# Table of lattice parameter a and band gap, crystals of the 2H-MoS2 type

The table holds calculated lattice parameter a and band gap of 12 crystals of the 2H-MoS2 type. Method: PBE+D3(BJ). Program: unnamed code.

| crystal | a (Å) | band gap (eV) |
|---|---|---|
| PbI2 | 4.398 | 1.99 |
| HgI2 | 4.166 | 0.34 |
| SnSe2 | 3.833 | 0.00 |
| SnS2 | 3.589 | 0.00 |
| PtSe2 | 3.571 | 0.00 |
| MoTe2 | 3.497 | 0.61 |
| GeS2 | 3.427 | 0.00 |
| WSe2 | 3.279 | 0.87 |
| MoSe2 | 3.277 | 0.74 |
| SiS2 | 3.210 | 0.00 |
| WS2 | 3.154 | 0.88 |
| MoS2 | 3.149 | 0.78 |

Here the lattice parameter a says little about the band gap. No clear trend is seen. With PBE+D3(BJ), calculated band gaps are usually too small compared with measurement.